The following lattice parameter a and maximum atomic spin moment of 14 crystals of space group F-43m that contain oxygen come from calculations I ran in VASP 6.6.1 with PBEsol.

| crystal | a (Å) | max. spin moment of an atom (μB) |
|---|---|---|
| KEuHfCrO6 | 7.815 | 6.3 |
| SrNiWPbO6 | 7.872 | 1.6 |
| SrZrVPbO6 | 7.967 | 0.9 |
| CaFePbBiO6 | 8.081 | 2.4 |
| MgAl4CoO8 | 8.096 | 2.5 |
| AlCo4SiO8 | 8.112 | 2.7 |
| BaSrFeBiO6 | 8.185 | 2.5 |
| ZnCr4CoO8 | 8.302 | 2.9 |
| Al4FeHgO8 | 8.315 | 3.5 |
| AlGaRu4O8 | 8.393 | 0.5 |
| CoCuRh4O8 | 8.448 | 2.4 |
| ZnCdFe4O8 | 8.502 | 3.5 |
| MgTi4CdO8 | 8.573 | 0.4 |
| ZnIn4NiO8 | 8.917 | 1.6 |

The maximum atomic spin moment ranges from 0.4 μB for MgTi4CdO8 to 6.3 μB for KEuHfCrO6. There is no evident tendency linking maximum atomic spin moment and lattice parameter a among these entries.